The table lists the density, bulk modulus and shear modulus of 11 crystals of three elements, calculated with PBEsol in the unnamed plane-wave code.

```
crystal   structure  density (g/cm³)  bulk modulus (GPa)  shear modulus (GPa)
HfMoN2         Pnnm             11.7               310.8                  190
TiTaC          Imma             10.1               198.9                   48
NiPdGe       Pmn2_1             10.0               171.6                   35
TaWSi4         C2/m              9.5               211.2                  173
Zr5HfN6        C2/m              8.5               272.0                  162
Pb4Se3S        Pmmm              8.2                55.1                   31
NiRuSi2        P4mm              7.4               215.5                   87
ZrSn3Te8       R-3m              6.6                29.6                    6
MgZn3O4       P-43m              5.0               138.1                   41
Sc2AlN3       P-3m1              4.3               225.1                  158
Ge3SnS8          C2              3.3                18.9                   12
```

A higher shear modulus tends to go with a higher bulk modulus, although not in every case. One departure from the trend concerns TaWSi4 and Sc2AlN3. The shear modulus is 173 GPa for TaWSi4 and 158 GPa for Sc2AlN3, while the bulk modulus is 211.2 GPa and 225.1 GPa respectively, so the bulk modulus of TaWSi4 is lower.